The surface energy and work function given here for 7 films with (001) faces that contain silicon are calculated values (PBE, PySCF 2.15.1).

```
crystal          crystal structure    film  surface energy (J/m²)  work function (eV)
RuSi(001)                    P2_13   4.7 Å                   2.02               4.753
CaSi(001)                     Cmcm  11.7 Å                   0.74               3.328
MoSi(001)                    P2_13   4.9 Å                   2.12               4.910
WSiGe(001)                    Cmcm  11.6 Å                   1.90               4.397
OsSi(001)                    P2_13   9.6 Å                   2.73               4.775
MoSi2(001)                  I4/mmm   3.9 Å                   2.31               4.536
W2MoSi4Ge2(001)                 C2  13.4 Å                   1.43               4.387
```

Of the crystals in the table, OsSi(001) has the highest surface energy (2.73 J/m²) and CaSi(001) the lowest surface energy (0.74 J/m²). Crystals with a larger work function tend to have a higher surface energy, although not without exception. Although the work function of RuSi(001) (4.753 eV) is larger than that of MoSi2(001) (4.536 eV), the surface energy of RuSi(001) (2.02 J/m²) is lower than that of MoSi2(001) (2.31 J/m²).